Computed minimum optical phonon frequency, band gap and maximum zone-centre phonon frequency without LO shift of selected crystals that contain sulfur

The minimum optical phonon frequency, band gap and maximum zone-centre phonon frequency without LO shift given here for 6 crystals that contain sulfur are calculated values (r2SCAN+rVV10, VASP).

| crystal | structure | min. optical phonon at Γ (cm⁻¹) | band gap (eV) | max. phonon at Γ, no LO shift (cm⁻¹) |
|---|---|---|---|---|
| BS | R-3m | 211.0 | 2.2 | 1046.98 |
| CS2 | rutile | 56.4 | 3.1 | 1535.04 |
| InSbTe2S | R3m | 32.9 | 0.5 | 204.15 |
| Pt2TeSe2S | P3m1 | 31.5 | 0.0 | 307.03 |
| GaIn3Se2S2 | P3m1 | 17.9 | 1.1 | 293.09 |
| MgHgS2 | R3m | -26.2 | 0.7 | 365.16 |

- A larger band gap is mostly accompanied by a higher maximum zone-centre phonon frequency without LO shift in this table.
- Compared with Pt2TeSe2S, InSbTe2S has a larger band gap (0.5 eV against 0.0 eV) and nevertheless a lower maximum zone-centre phonon frequency without LO shift (204.15 cm⁻¹ against 307.03 cm⁻¹).
- The largest band gap in the table is found for CS2, with 3.1 eV. The smallest band gap is that of Pt2TeSe2S, with 0.0 eV.

By convention, imaginary frequencies are given here as negative numbers. Where one occurs, the structure is not stable in the form considered.